**The density of states near the Fermi level and work function of films with (001) faces**

Using VASP 6.6.1 and r2SCAN, I worked out the density of states near the Fermi level and work function of 11 films with (001) faces. The results are gathered in the table. The structures themselves come from an earlier relaxation with PBEsol.

```json
[
  {"crystal": "Li4RhH4(001)", "crystal structure": "I4/m", "film": "8.0 Å", "DOS within 0.2 eV of the Fermi level (states/eV per atom)": 0.163, "work function (eV)": 3.012},
  {"crystal": "Ti3CN2(001)", "crystal structure": "Immm", "film": "18.0 Å", "DOS within 0.2 eV of the Fermi level (states/eV per atom)": 0.358, "work function (eV)": 2.827},
  {"crystal": "NiSbS(001)", "crystal structure": "P2_13", "film": "8.8 Å", "DOS within 0.2 eV of the Fermi level (states/eV per atom)": 0.430, "work function (eV)": 4.647},
  {"crystal": "ZrSi2(001)", "crystal structure": "Cmcm", "film": "5.5 Å", "DOS within 0.2 eV of the Fermi level (states/eV per atom)": 0.436, "work function (eV)": 4.314},
  {"crystal": "VW2Si6(001)", "crystal structure": "Immm", "film": "14.3 Å", "DOS within 0.2 eV of the Fermi level (states/eV per atom)": 0.448, "work function (eV)": 4.909},
  {"crystal": "ZrSb(001)", "crystal structure": "–", "film": "8 Å, Sb at the surface", "DOS within 0.2 eV of the Fermi level (states/eV per atom)": 0.449, "work function (eV)": 3.931},
  {"crystal": "ZrTi4N5(001)", "crystal structure": "I4/m", "film": "4.3 Å", "DOS within 0.2 eV of the Fermi level (states/eV per atom)": 0.459, "work function (eV)": 2.385},
  {"crystal": "Pd3Bi2As4(001)", "crystal structure": "–", "film": "9 Å, Bi at the surface", "DOS within 0.2 eV of the Fermi level (states/eV per atom)": 0.482, "work function (eV)": 4.425},
  {"crystal": "Ti2N(001)", "crystal structure": "I4_1/amd", "film": "11.0 Å", "DOS within 0.2 eV of the Fermi level (states/eV per atom)": 0.528, "work function (eV)": 3.580},
  {"crystal": "VC(001)", "crystal structure": "rock salt", "film": "10.3 Å", "DOS within 0.2 eV of the Fermi level (states/eV per atom)": 0.540, "work function (eV)": 4.272},
  {"crystal": "TiAl2(001)", "crystal structure": "Cmcm", "film": "3.8 Å", "DOS within 0.2 eV of the Fermi level (states/eV per atom)": 1.145, "work function (eV)": 4.196}
]
```

The highest density of states near the Fermi level in the table belongs to TiAl2(001), at 1.145 states/eV per atom, and the lowest to Li4RhH4(001), at 0.163 states/eV per atom. Knowing the density of states near the Fermi level of a crystal in this table does not help much in guessing its work function.